Calculated distance to the site's neighbours and change in volume per atom for point defects in crystals that contain oxygen

For 15 point defects in crystals that contain oxygen, distance to the site's neighbours and change in volume per atom as calculated with MACE-MPA-0 using MACE 0.3.16.

| crystal | crystal structure | defect | mean distance to neighbours (Å) | change in volume (%) |
|---|---|---|---|---|
| Ga4InCu3O8 | Pmm2 | Pb-doped, cell of 32 atoms | 2.268 | 5.453 |
| BaTiO3 | R3m | 16.7% N | 1.784 | 4.351 |
| Na2IrO3 | C2/m | 16.7% Bi | 2.297 | 3.621 |
| Ta3VO10 | Pm | 10% F | 2.011 | 3.502 |
| CaLi2SiO4 | I-42m | Ge-doped, cell of 32 atoms | 1.774 | 1.813 |
| ZnSiO3 | R32 | 12.5% Al | 1.936 | 0.831 |
| Re2PbO6 | R-3m | In-doped, cell of 27 atoms | 2.155 | 0.600 |
| LaNbSi2O8 | I-4m2 | Al-doped, cell of 48 atoms | 1.815 | 0.592 |
| NaFeO2 | C2/m | Ca-doped, cell of 32 atoms | 2.373 | 0.369 |
| Ba2HfTiO6 | Fm-3m | Sr-doped, cell of 40 atoms | 2.874 | −0.678 |
| Ag5Pb2O6 | P-31m | C-doped, cell of 26 atoms | 2.178 | −0.806 |
| Ag2PbO2 | C2/c | 25% N | 2.191 | −0.810 |
| Na2SiO3 | Cmc2_1 | 12.5% Zn | 2.234 | −1.488 |
| CdO | rock salt | Li-doped, cell of 32 atoms | 2.385 | −1.530 |
| PbTiO3 | P4mm | 8.33% N | 1.756 | −2.140 |

No clear link between change in volume per atom and distance to the site's neighbours appears here. Pb-doped Ga4InCu3O8 has the largest change in volume per atom (5.453 %), and PbTiO3 with 8.33% N has the smallest change in volume per atom (−2.140 %).